Using the unnamed code with PBE, we calculated the lattice parameter a and density of 15 crystals of space group P3m1 that contain sulfur. The table summarises these values.

| crystal | a (Å) | density (g/cm³) |
|---|---|---|
| Zn2Cd4TeS5 | 4.17 | 4.700 |
| CdHg2S3 | 4.22 | 6.344 |
| MgHg2SeS2 | 4.24 | 5.866 |
| ZnCd3Hg2Se5S | 4.30 | 5.989 |
| LaGd3S6 | 4.49 | 5.367 |
| ZnCd5SeS5 | 4.16 | 4.679 |
| Cd4As2S | 4.54 | 4.944 |
| ZnCuS2 | 3.76 | 4.234 |
| Cd4SeS3 | 4.24 | 4.818 |
| MgCd2SeS2 | 4.20 | 4.135 |
| MgZn2SeS2 | 3.97 | 3.705 |
| Hg6TeSe4S | 4.44 | 7.486 |
| ZnS | 3.85 | 4.011 |
| Zn2CdHgS4 | 4.01 | 5.122 |
| CdZnS2 | 4.01 | 4.364 |

Crystals with a higher density mostly have a larger lattice parameter a as well, although this is a tendency rather than a strict rule. Compare CdHg2S3 with Cd4As2S. Although the density of CdHg2S3 (6.344 g/cm³) is higher than that of Cd4As2S (4.944 g/cm³), the lattice parameter a of CdHg2S3 (4.22 Å) is smaller than that of Cd4As2S (4.54 Å). Likewise, Zn2CdHgS4 and MgCd2SeS2 do not follow the tendency. With 5.122 g/cm³, the density of Zn2CdHgS4 is higher than the 4.135 g/cm³ of MgCd2SeS2, but its lattice parameter a of 4.01 Å is smaller than the 4.20 Å found for MgCd2SeS2. The density ranges from 3.705 g/cm³ for MgZn2SeS2 up to 7.486 g/cm³ for Hg6TeSe4S. Averaged over the 5 crystals that contain mercury, the density is 6.161 g/cm³, compared with 4.496 g/cm³ for the remaining crystals.